A table of band gaps for crystals that contain sodium

We calculated the band gaps for 11 crystals that contain sodium, using PW91 in FLEUR MaX-R8.1, and collected the results in the table that follows. The starting point is a set of structures relaxed with r2SCAN, a different method from the one behind these results. The mean atomic mass column is different from the others, since it comes straight from the formula rather than from any calculation.

```json
[
  {"crystal": "NaCu4Se3", "structure": "P4/mmm", "band gap (eV)": 0.0, "mean atomic mass (u)": 64.3},
  {"crystal": "NaMnBi", "structure": "P4/nmm", "band gap (eV)": 0.4, "mean atomic mass (u)": 95.6},
  {"crystal": "NaCo2AgO4", "structure": "C2/m", "band gap (eV)": 0.6, "mean atomic mass (u)": 39.1},
  {"crystal": "Na2Co4CuAgO8", "structure": "P-1", "band gap (eV)": 0.6, "mean atomic mass (u)": 36.3},
  {"crystal": "NaCoO2", "structure": "R-3m", "band gap (eV)": 1.0, "mean atomic mass (u)": 28.5},
  {"crystal": "NaNbN2", "structure": "R-3m", "band gap (eV)": 1.0, "mean atomic mass (u)": 36.0},
  {"crystal": "NaLaHf2O6", "structure": "Fm-3m", "band gap (eV)": 2.7, "mean atomic mass (u)": 61.5},
  {"crystal": "NaLi3H4", "structure": "Pm-3m", "band gap (eV)": 3.5, "mean atomic mass (u)": 6.0},
  {"crystal": "Na3LiH4", "structure": "Pm-3m", "band gap (eV)": 3.6, "mean atomic mass (u)": 10.0},
  {"crystal": "NaLiH2", "structure": "P4/mmm", "band gap (eV)": 3.8, "mean atomic mass (u)": 8.0},
  {"crystal": "NaH", "structure": "rock salt", "band gap (eV)": 3.8, "mean atomic mass (u)": 12.0}
]
```

If you split the table, the 4 crystals that contain hydrogen come to a mean band gap of 3.7 eV, and the rest to 0.9 eV. On the whole, the larger the band gap, the lower the mean atomic mass, as a rule rather than without fail.

An exception is NaH: its band gap is larger than that of NaLi3H4 (3.8 eV against 3.5 eV), yet its mean atomic mass is higher (12.0 u against 6.0 u). We see the same kind of exception again with NaLaHf2O6 and Na2Co4CuAgO8. Here NaLaHf2O6 has the larger band gap, 2.7 eV against 0.6 eV for Na2Co4CuAgO8, so you might expect its mean atomic mass to follow, but the mean atomic mass of NaLaHf2O6 is higher, at 61.5 u compared with 36.3 u. Compared with measurement, band gaps from PW91 usually come out too small.